# Calculated formation energy and density of crystals that contain molybdenum

Calculated with PBEsol in VASP 6.6.1, the formation energy and density of 13 crystals that contain molybdenum are set out below. Mean atomic masses are taken from the formulae and do not come from the calculations.

| crystal | mean atomic mass (u) | formation energy (eV/atom) | density (g/cm³) |
|---|---|---|---|
| ZrNb2MoO8 (Pmm2) | 41.7 | −2.517 | 6.791 |
| NbGa10Mo (R-3) | 73.8 | −0.154 | 7.709 |
| La2MoO6 (I-42m) | 52.2 | −2.956 | 5.350 |
| MoTe3O12 (P4/mmm) | 41.9 | −1.079 | 5.146 |
| TaCoRuMo (Pmmm) | 109.2 | −0.062 | 12.940 |
| TiCo6Mo (P-6m2) | 62.2 | −0.210 | 9.398 |
| W2Mo (CdI2 type) | 154.5 | −0.004 | 16.444 |
| WMoO5 (Cmcm) | 51.4 | −1.921 | 4.841 |
| Hf2Mo2CN3 (P-6m2) | 75.4 | −0.912 | 11.512 |
| CuIrMo2 (Pmm2) | 111.9 | −0.060 | 13.250 |
| WMo7 (P2/m) | 106.9 | −0.003 | 11.526 |
| PtRhMo2 (P3m1) | 122.5 | 0.010 | 13.710 |
| MoAs (NiAs type) | 85.4 | −0.246 | 8.955 |

Of the crystals listed, W2Mo has the highest density (16.444 g/cm³) and WMoO5 the lowest density (4.841 g/cm³). On the whole, a higher mean atomic mass goes with a higher density. WMoO5 is an exception: its mean atomic mass is higher than that of ZrNb2MoO8 (51.4 u against 41.7 u), yet its density is lower (4.841 g/cm³ against 6.791 g/cm³). The lower density of WMoO5 compared with ZrNb2MoO8, despite its heavier atoms, comes from its larger volume per atom, 17.6 Å³ as opposed to 10.2 Å³. Density is mean atomic mass over volume per atom. Of the crystals listed, 4 contain oxygen. Their mean density is 5.532 g/cm³, compared with 11.716 g/cm³ for the others.